Computed elastic constant C13, lattice parameter a and shear modulus for a set of crystals of space group P3m1 that contain carbon

Calculated values of the elastic constant C13, lattice parameter a and shear modulus are presented for 16 crystals of space group P3m1 that contain carbon. The calculations were carried out with SevenNet 0.13.0 at the SevenNet-0 level.

<table>
<tr><th>crystal</th><th>C13 (GPa)</th><th>a (Å)</th><th>shear modulus (GPa)</th></tr>
<tr><td>Ge11C</td><td>44</td><td>3.831</td><td>19.0</td></tr>
<tr><td>Si3SnC2</td><td>53</td><td>3.423</td><td>32.9</td></tr>
<tr><td>In2CO</td><td>73</td><td>3.674</td><td>36.5</td></tr>
<tr><td>Si5Ge2SnC4</td><td>84</td><td>3.327</td><td>48.5</td></tr>
<tr><td>Al3InC2O2</td><td>86</td><td>3.325</td><td>49.7</td></tr>
<tr><td>Si7PbC8</td><td>88</td><td>3.157</td><td>102.3</td></tr>
<tr><td>Si7GeC8</td><td>93</td><td>3.116</td><td>119.8</td></tr>
<tr><td>Si5SnC6</td><td>106</td><td>3.182</td><td>102.9</td></tr>
<tr><td>Si7SnC8</td><td>106</td><td>3.157</td><td>109.3</td></tr>
<tr><td>HfSi5C6</td><td>114</td><td>3.159</td><td>79.7</td></tr>
<tr><td>ZrSi2C3</td><td>116</td><td>3.249</td><td>56.4</td></tr>
<tr><td>ZrSi3C4</td><td>128</td><td>3.209</td><td>63.3</td></tr>
<tr><td>VFeC</td><td>161</td><td>2.927</td><td>57.3</td></tr>
<tr><td>Ta2VCN2</td><td>173</td><td>2.948</td><td>92.2</td></tr>
<tr><td>NbMo2CN2</td><td>185</td><td>2.947</td><td>106.3</td></tr>
<tr><td>HfNb2CN2</td><td>269</td><td>3.190</td><td>96.8</td></tr>
</table>

Values of the shear modulus range from 19.0 GPa for Ge11C to 119.8 GPa for Si7GeC8. On the whole, the data show an inverse tendency, with a smaller lattice parameter a mostly found alongside a higher shear modulus. Si5SnC6 and VFeC run counter to this tendency. The shear modulus of Si5SnC6 (102.9 GPa) exceeds that of VFeC (57.3 GPa), whereas the lattice parameter a of Si5SnC6 (3.182 Å) is larger than that of VFeC (2.927 Å). Averaged over the 3 crystals that contain nitrogen, the shear modulus is 98.4 GPa. For the other crystals the mean is 67.5 GPa. A monotonic decrease in the shear modulus is found for Si7GeC8 119.8 GPa, Si7SnC8 109.3 GPa, Si7PbC8 102.3 GPa, whose members differ by one element from the same group.